**Calculated values of formation energy and density for crystals that contain niobium**

For 11 crystals that contain niobium, the formation energy and density were calculated with r2SCAN, using the unnamed plane-wave code. The results are collected in the following table. No calculation was needed for the mean atomic mass, which was obtained from the formula of each crystal.

```
crystal,structure,mean atomic mass (u),formation energy (eV/atom),density (g/cm³)
Ta5Nb3C2N2,Pm,102.96,-0.8183,12.5
Nb2PbC,P6_3/mmc,101.26,-0.3894,10.2
Nb4MoCN4,P3m1,53.56,-0.9745,8.2
Nb3VCN3,P3m1,47.96,-1.0475,7.6
TiNb2CN2,P3m1,45.62,-1.1949,7.2
ZrTiNbN3,P3m1,45.67,-1.6482,7.1
Ti6Ta5NbAl12,I4/mmm,67.03,-0.3727,6.8
NbCrAlC,P6_3mc,45.97,-0.2940,6.0
NbRuO4,I-4m2,43.00,-1.9445,5.8
Sr4NbAlO8,C2/m,42.74,-3.1986,5.2
NbCu3S4,I-42m,51.47,-0.6803,4.6
```

The formation energy ranged from -3.1986 eV/atom for Sr4NbAlO8 to -0.2940 eV/atom for NbCrAlC. In most cases, a crystal with a higher mean atomic mass than another also had a higher formation energy. This did not hold for Ta5Nb3C2N2 and NbCrAlC. The mean atomic mass of Ta5Nb3C2N2 was higher (102.96 u against 45.97 u), while its formation energy was lower (-0.8183 eV/atom against -0.2940 eV/atom).